# Crystals of space group I-4m2 that contain oxygen: band gaps

Below are 12 crystals of space group I-4m2 that contain oxygen with their band gaps. The values come from r2SCAN calculations run in the unnamed plane-wave code. The mean atomic mass is taken from the formula of each crystal. It is not a result of the calculations.

| crystal | mean atomic mass (u) | band gap (eV) |
|---|---|---|
| CsNaOs4O12 | 61.6 | 0.0 |
| LuScV2O8 | 37.5 | 3.1 |
| NaLaTa2O7 | 57.8 | 2.8 |
| CsTlOs4O12 | 71.7 | 0.0 |
| CsRbOs4O12 | 65.1 | 0.0 |
| TiWO4 | 49.3 | 0.0 |
| HfTiO4 | 48.4 | 2.6 |
| ZrHfGe2O8 | 45.2 | 5.1 |
| Hf2GeSnO8 | 56.4 | 3.9 |
| LaTaSi2O8 | 42.0 | 3.4 |
| Hf2SiGeO8 | 48.8 | 5.7 |
| CsKOs4O12 | 62.5 | 0.0 |

There is a broad trend in the table. A higher mean atomic mass tends to go with a smaller band gap, though not in every case. Hf2SiGeO8 and LuScV2O8 go against this. Although Hf2SiGeO8 has the higher mean atomic mass of the two (48.8 u and 37.5 u), its band gap of 5.7 eV is larger than the 3.1 eV of LuScV2O8. Likewise, Hf2GeSnO8 has a higher mean atomic mass than HfTiO4 (56.4 u against 48.4 u), while its band gap is larger (3.9 eV against 2.6 eV). Compare TiWO4 and HfTiO4. Their mean atomic masses nearly match at 49.3 u and 48.4 u, while their band gaps are 0.0 eV and 2.6 eV. These are calculated crystals, and the calculations do not show that all of them can be made. Some have never existed outside of paper.